For 9 crystals of space group I4/m, the table gives lattice parameter a, band gap and density as calculated with vdW-DF-C09 in SIESTA 5.4.2. The column of mean atomic mass follows from the formula alone.

| crystal | a (Å) | band gap (eV) | density (g/cm³) | mean atomic mass (u) |
|---|---|---|---|---|
| In2Te5 | 8.008 | 0.682 | 6.13 | 123.9 |
| Ga2Te5 | 7.920 | 0.696 | 6.00 | 111.1 |
| Mg4Sc | 6.941 | 0.000 | 2.08 | 28.4 |
| ScAu4 | 6.556 | 0.000 | 15.86 | 166.6 |
| ScAg4 | 6.532 | 0.000 | 9.17 | 95.3 |
| Sr2MgWS6 | 6.525 | 0.000 | 4.44 | 57.6 |
| Ba2CaWO6 | 5.907 | 2.793 | 6.72 | 59.5 |
| Ba2CaMoO6 | 5.894 | 2.091 | 5.76 | 50.7 |
| Sr2TiSnO6 | 5.590 | 2.885 | 5.77 | 43.8 |

The density is highest for ScAu4 (15.86 g/cm³) and lowest for Mg4Sc (2.08 g/cm³). The mean atomic mass and the density tend to rise together: a crystal whose mean atomic mass is higher usually has a higher density. In2Te5 runs against this: its mean atomic mass is higher than that of ScAg4 (123.9 u against 95.3 u), yet its density, 6.13 g/cm³, is lower than the 9.17 g/cm³ of ScAg4. The volume per atom explains it. For In2Te5 it is 33.6 Å³, for ScAg4 only 17.3 Å³. With density given by mean atomic mass over volume per atom, the extra room in In2Te5 makes it the less dense crystal even though its atoms are heavier. The same kind of exception occurs for Ga2Te5 against Ba2CaWO6. With 111.1 u, Ga2Te5 has the higher mean atomic mass of the two (59.5 u for Ba2CaWO6), while its density of 6.00 g/cm³ is lower than the 6.72 g/cm³ of Ba2CaWO6. Comparing volumes per atom, 30.7 Å³ for Ga2Te5 and 14.7 Å³ for Ba2CaWO6, shows why Ga2Te5 is the less dense crystal despite its heavier atoms. Density is mean atomic mass divided by volume per atom, and here the volume difference wins.